# Young's modulus, lattice parameter a and transverse speed of sound of crystals of space group Pm-3m that contain nitrogen

Calculations with LDA in GPAW were performed for 7 crystals of space group Pm-3m that contain nitrogen, and the resulting Young's modulus, lattice parameter a and transverse speed of sound are collected in the table below.

| crystal | Young's modulus (GPa) | a (Å) | transverse speed of sound (km/s) |
|---|---|---|---|
| Ca3BiN | 128.21 | 4.790 | 3.2 |
| Ca3SbN | 133.57 | 4.752 | 3.8 |
| Zr4PN3 | 346.02 | 4.714 | 4.5 |
| Ca3AsN | 138.81 | 4.656 | 4.1 |
| Ca3PN | 141.75 | 4.619 | 4.6 |
| TiIn3N4 | 241.29 | 4.525 | 3.4 |
| Ti3InN4 | 403.42 | 4.301 | 4.9 |

- The smallest lattice parameter a is obtained for Ti3InN4, with 4.301 Å, and the largest for Ca3BiN, with 4.790 Å.
- Crystals with a higher Young's modulus mostly have a smaller lattice parameter a.
- An exception is found in Zr4PN3 and Ca3PN: Zr4PN3 has the higher Young's modulus of the two (346.02 GPa against 141.75 GPa), yet its lattice parameter a is larger than that of Ca3PN (4.714 Å against 4.619 Å).
- Along Ca3PN 4.619 Å, Ca3AsN 4.656 Å, Ca3SbN 4.752 Å, Ca3BiN 4.790 Å, where only one element moves down its group, each step is accompanied by a rise in the lattice parameter a.